Below you will find 11 crystals that contain oxygen with their mean nearest-neighbour distance and minimum optical phonon frequency, all of them computed with MACE-MPA-0 in MACE 0.3.16.

| crystal | structure | mean nearest-neighbour distance (Å) | min. optical phonon at Γ (cm⁻¹) |
|---|---|---|---|
| YNbSi2O8 | I-4m2 | 1.740 | 127.4 |
| BaMgSn2O6 | P4/mmm | 2.211 | −221.8 |
| Ba2CaTa3O9 | P4/mmm | 2.202 | −110.0 |
| SrZr2PbO6 | I-42m | 2.227 | −91.7 |
| Y2WSiO8 | I-4 | 1.852 | −31.9 |
| SrMgO4 | I422 | 1.834 | −97.0 |
| Si2Bi2O | I4/mmm | 2.147 | 18.3 |
| SnSiO4 | I-4m2 | 1.847 | −80.6 |
| LaScSi2O7 | C2 | 1.748 | 79.1 |
| Ga2CuAuO4 | P-6m2 | 1.984 | 46.2 |
| VPb2BiO6 | P4/mmm | 2.157 | −147.9 |

- Crystals with a larger mean nearest-neighbour distance mostly have a lower minimum optical phonon frequency.
- Si2Bi2O and SrMgO4 go against this. The mean nearest-neighbour distance of Si2Bi2O is larger (2.147 Å against 1.834 Å), but its minimum optical phonon frequency is higher than that of SrMgO4 (18.3 cm⁻¹ against −97.0 cm⁻¹).
- The mean nearest-neighbour distance is almost the same for Si2Bi2O and VPb2BiO6, 2.147 Å and 2.157 Å, while the minimum optical phonon frequency differs clearly, 18.3 cm⁻¹ against −147.9 cm⁻¹.
- SrZr2PbO6 has the largest mean nearest-neighbour distance in the table, 2.227 Å, and YNbSi2O8 the smallest, 1.740 Å.

Where a phonon frequency in the table is negative, read it as imaginary. The structure is then not stable in this form.